Formation energy and volume per atom for a set of crystals of space group P-3m1

For 10 crystals of space group P-3m1, the table gives formation energy and volume per atom. The values come from MACE-MPA-0 calculations run in MACE. Only the mean atomic mass is not calculated. It is fixed by the formula.

```
crystal,mean atomic mass (u),formation energy (eV/atom),volume per atom (Å³)
Ti3C2N,30.3,-1.1963,10.0
ScAlCu2O4,32.9,-2.2870,11.8
Mn6Fe3Si2Ge,52.2,-0.2045,11.5
GaCu2BiO4,58.7,-1.0893,14.2
YIn2BiO6,62.4,-2.1120,15.1
Zn5Cd2Ni5,70.4,-0.0190,14.6
VMoAs2,74.2,-0.3263,15.6
Hf2TaC2N,96.0,-1.2161,11.7
In3Pd2,111.5,-0.4762,20.6
CdSnPb4Te6,152.1,-0.3901,33.8
```

- Volume per atom ranges from 10.0 Å³ for Ti3C2N up to 33.8 Å³ for CdSnPb4Te6.
- Crystals with a higher mean atomic mass mostly have a larger volume per atom as well.
- Hf2TaC2N and YIn2BiO6 go against this: Hf2TaC2N has the higher mean atomic mass of the two (96.0 u against 62.4 u), yet its volume per atom is smaller, 11.7 Å³ against 15.1 Å³.